A table of Poisson's ratio and elastic constant C12 for crystals of space group P4/mmm that contain copper

Here we look at 12 crystals of space group P4/mmm that contain copper. For each one, EAM calculations in LAMMPS 22 Jul 2025 gave the Poisson's ratio and elastic constant C12 shown in the table.

```
crystal   Poisson's ratio  C12 (GPa)
CoNi6Cu            0.2985      143.2
CoCu6Ag            0.3838      108.5
CuAu               0.3754       93.8
Co2NiCu            0.3201      145.8
CoCu2Ag            0.3539       65.0
Al6CuPt            0.3050       79.2
FeCu3              0.3603       62.8
Ti4NiCu5           0.3674      114.2
Ti2AlCu            0.3576       55.1
Co5NiCu2           0.3222       71.0
Co7Cu              0.3379       78.3
CoCu5              0.3276       61.4
```

Compare the elastic constant C12 and Poisson's ratio columns: no clear pattern links them. Take the 4 crystals that contain nickel. Their mean elastic constant C12 is 118.5 GPa, against 75.5 GPa for the others. The elastic constant C12 ranges from 55.1 GPa for Ti2AlCu up to 145.8 GPa for Co2NiCu.